This table holds the Grüneisen parameter, transverse speed of sound, linear thermal expansion coefficient at 300 K and heat capacity at 300 K of 7 crystals with the rock-salt structure. The numbers come from PBE calculations run in Quantum ESPRESSO.

```
crystal  Grüneisen parameter at 300 K  transverse speed of sound (km/s)  linear thermal expansion at 300 K (×10⁻⁶/K)  isobaric heat capacity at 300 K (J/(K·mol of atoms))
LaS                              1.67                             2.705                                           11                                                 24.20
YSe                              2.03                             2.314                                           14                                                 25.01
NaBr                             1.76                             1.905                                           44                                                 26.09
BaTe                             1.52                             1.821                                           16                                                 25.20
CaTe                             1.53                             2.362                                           17                                                 24.76
HfC                              1.62                             3.827                                            6                                                 19.26
KI                               1.65                             1.389                                           44                                                 26.30
```

Crystals with a higher heat capacity at 300 K tend to have a larger linear thermal expansion coefficient at 300 K as well. The trend is not strict. For YSe the heat capacity at 300 K is 25.01 J/(K·mol of atoms), for CaTe it is 24.76 J/(K·mol of atoms). So YSe has the higher heat capacity at 300 K. But the linear thermal expansion coefficient at 300 K of YSe (14 ×10⁻⁶/K) is smaller than that of CaTe (17 ×10⁻⁶/K).